The electron affinity and minimum direct gap of films that contain cadmium

The table lists the electron affinity and minimum direct gap of 9 films that contain cadmium, calculated with PBE in the unnamed plane-wave code.

| crystal | crystal structure | film | electron affinity (eV) | minimum direct gap (eV) |
|---|---|---|---|---|
| ZnCdSb4(110) | F222 | 4.6 Å | 3.85 | 0.254 |
| Cd2Hg3Te3Se2(010) | Cm | 9.2 Å | 4.40 | 0.839 |
| Cd2Hg2Te3Se(11-20) | R3m | 9.3 Å | 4.32 | 0.910 |
| Zn3Cd3TeSe3S2(10-10) | P31m | 12.6 Å | 4.17 | 1.520 |
| CdHgTeS(11-20) | R3m | 4.5 Å | 3.97 | 1.534 |
| CdTe(11-20) | wurtzite | 7.0 Å | 3.72 | 1.765 |
| MgCdSe2(11-20) | R3m | 8.6 Å | 4.06 | 1.949 |
| ZnCdTe2(11-20) | P3m1 | 4.5 Å | 3.23 | 2.387 |
| V2Cd2O7(110) | C2/m | 11.1 Å | 4.59 | 2.695 |

At the extremes of minimum direct gap stand V2Cd2O7(110) with 2.695 eV and ZnCdSb4(110) with 0.254 eV. The values of minimum direct gap and electron affinity in the table appear unrelated. The mean minimum direct gap is 1.094 eV for the 3 crystals that contain mercury and 1.762 eV for all others.